The table below lists surface energy and mean nearest-neighbour distance for 8 films with (10-11) faces, calculated with SevenNet-0 in SevenNet.

| crystal | crystal structure | film | surface energy (J/m²) | mean nearest-neighbour distance (Å) |
|---|---|---|---|---|
| CaMg2Sb2(10-11) | P-3m1 | 10.6 Å | 0.540 | 2.8981 |
| In2O3(10-11) | R-3c | 9.2 Å | 1.251 | 2.0821 |
| VB2(10-11) | P6/mmm | 3.9 Å | 2.560 | 1.8690 |
| LaAl2Pb2(10-11) | P-3m1 | 7.3 Å | 0.360 | 2.9876 |
| Al3Cu2(10-11) | R-3m | 4.9 Å | 1.056 | 2.4822 |
| TiB2(10-11) | P6/mmm | 10.1 Å | 2.569 | 1.9230 |
| TiO2(10-11) | P6_222 | 3.9 Å | 0.547 | 1.8814 |
| CaSnO3(10-11) | R-3 | 4.5 Å | 0.889 | 2.1331 |

There is an inverse tendency between surface energy and mean nearest-neighbour distance. Where the surface energy is higher, the mean nearest-neighbour distance is mostly smaller. In2O3(10-11) goes against this: its surface energy is higher than that of TiO2(10-11) (1.251 J/m² against 0.547 J/m²), yet its mean nearest-neighbour distance is larger (2.0821 Å against 1.8814 Å). The mean nearest-neighbour distance of LaAl2Pb2(10-11) is the largest in the set (2.9876 Å), and that of VB2(10-11) is the smallest (1.8690 Å).